### Table of maximum shift of a host atom and outward shift of the neighbours for antimony vacancies in crystals that contain antimony

For 17 antimony vacancies in crystals that contain antimony, the table shows the maximum shift of a host atom and outward shift of the neighbours. These were obtained from PBEsol calculations in the unnamed plane-wave code.

```
crystal     crystal structure                                                                                         defect  max. shift of a host atom (Å)  mean outward shift of neighbours (Å)
AlGa3Sb4                   Cm                                                     Sb vacancy (site 1 of 6), cell of 31 atoms                           1.01                                 -0.33
ThSb2                    Cmme            Sb vacancy (5-fold site), +1.5% biaxial strain in the (110) plane, cell of 23 atoms                           0.11                                  0.08
AlGa2InSb4               Pmm2  Sb vacancy (next to 2 Ga and 2 In), −1.6% biaxial strain in the (001) plane, cell of 31 atoms                           0.75                                 -0.22
SrPtSb                  P-6m2                        Sb vacancy, +0.75% biaxial strain in the (0001) plane, cell of 23 atoms                           0.19                                  0.19
Al4GaSb5                 Imm2                                           Sb vacancy (next to 3 Al and 1 Ga), cell of 49 atoms                           0.77                                 -0.56
AlInSbAs                 P3m1                                                                   Sb vacancy, cell of 35 atoms                           0.93                                 -0.27
ZnGeSb2                 I-42d                                                                   Sb vacancy, cell of 31 atoms                           0.53                                 -0.02
Mg3Sb2                  P-3m1                         Sb vacancy, −1.5% biaxial strain in the (0001) plane, cell of 44 atoms                           0.55                                 -0.07
NiSb2O4              P4_2/mbc                                                                   Sb vacancy, cell of 27 atoms                           0.65                                  0.10
ThSbTe                 P4/nmm                                                                   Sb vacancy, cell of 23 atoms                           0.17                                 -0.07
Sr3Zn4Sb4                Immm                                                     Sb vacancy (6-fold site), cell of 32 atoms                           1.85                                 -0.66
FeNiSb                    R3m                                                                   Sb vacancy, cell of 23 atoms                           0.09                                 -0.04
B3Sb2P                   P3m1             Sb vacancy (site 1 of 2), +1% biaxial strain in the (0001) plane, cell of 53 atoms                           0.22                                  0.06
GaInSbP                   R3m                                           Sb vacancy (next to 1 Ga and 3 In), cell of 31 atoms                           0.50                                 -0.26
NaFe4Sb12                Im-3                                                                   Sb vacancy, cell of 33 atoms                           0.32                                  0.10
ZnSnSbAs                  R3m                                                                   Sb vacancy, cell of 27 atoms                           0.49                                 -0.24
GaBSb2                    R3m                                            Sb vacancy (next to 1 B and 3 Ga), cell of 27 atoms                           0.70                                 -0.43
```

As a tendency, the maximum shift of a host atom is smaller in crystals whose outward shift of the neighbours is larger. This does not hold for every pair. Compare the Sb vacancy in NiSb2O4 with the Sb vacancy in ThSbTe. The outward shift of the neighbours is larger for the Sb vacancy in NiSb2O4 (0.10 Å) than for the Sb vacancy in ThSbTe (-0.07 Å). Still, the maximum shift of a host atom of the Sb vacancy in NiSb2O4 is larger, at 0.65 Å against 0.17 Å. The maximum shift of a host atom of the Sb vacancy in Sr3Zn4Sb4 is 1.85 Å, the largest in the table. The maximum shift of a host atom of the Sb vacancy in FeNiSb is 0.09 Å, the smallest. The 3 crystals that contain zinc have a mean maximum shift of a host atom of 0.96 Å. For the others, the mean is 0.50 Å.